Calculations with PET-OMat-S in UPET 0.3.1 gave the bulk modulus, shear modulus, formation energy and minimum optical phonon frequency listed here. The table holds 11 crystals that contain tungsten.

| crystal | bulk modulus (GPa) | shear modulus (GPa) | formation energy (eV/atom) | min. optical phonon at Γ (cm⁻¹) |
|---|---|---|---|---|
| Zr2WN3 (P-3m1) | 273.87 | 98.1 | -1.178 | 113 |
| Hf2WC3 (I4/mmm) | 258.61 | 178.4 | -0.602 | 104 |
| ZrWSi4 (Amm2) | 145.91 | 65.3 | -0.270 | 68 |
| Ta3Al2W3C4 (P-3m1) | 223.07 | 119.8 | -0.269 | 45 |
| Mg2WB6 (P6/mmm) | 192.93 | 142.8 | -0.179 | 101 |
| TiWSiC (Pmm2) | 191.06 | 74.4 | -0.176 | 116 |
| CrAl8W (C2/m) | 111.57 | 65.1 | -0.112 | 92 |
| Ni2W3 (Immm) | 241.46 | 73.9 | 0.145 | 52 |
| Ru2W (P-3m1) | 275.12 | 67.3 | 0.235 | -102 |
| Ga4W (Immm) | 108.42 | 39.8 | 0.255 | 15 |
| AgPtW6 (Pm-3) | 258.45 | 50.6 | 0.287 | 62 |

Hf2WC3 has the highest shear modulus, at 178.4 GPa. Ga4W has the lowest, at 39.8 GPa. Sort the crystals by formation energy. The shear modulus then mostly falls along the list. So a higher formation energy tends to go with a lower shear modulus. TiWSiC and ZrWSi4 are one exception. The formation energy of TiWSiC is higher (-0.176 eV/atom against -0.270 eV/atom). But its shear modulus is higher (74.4 GPa against 65.3 GPa). Mg2WB6 versus Zr2WN3 is likewise an exception. Formation energy: -0.179 eV/atom for Mg2WB6, -1.178 eV/atom for Zr2WN3. So Mg2WB6 has the higher formation energy. Shear modulus: 142.8 GPa for Mg2WB6, 98.1 GPa for Zr2WN3. So its shear modulus is higher. The formation energy of Mg2WB6 is -0.179 eV/atom. For TiWSiC, it is -0.176 eV/atom, nearly the same. But the shear modulus values are 142.8 GPa and 74.4 GPa. 3 crystals here contain carbon. Their mean shear modulus is 124.2 GPa. For the others, it is 75.4 GPa.

In this table, imaginary phonon frequencies are written as negative numbers. If any are present, the structure is not stable in this form.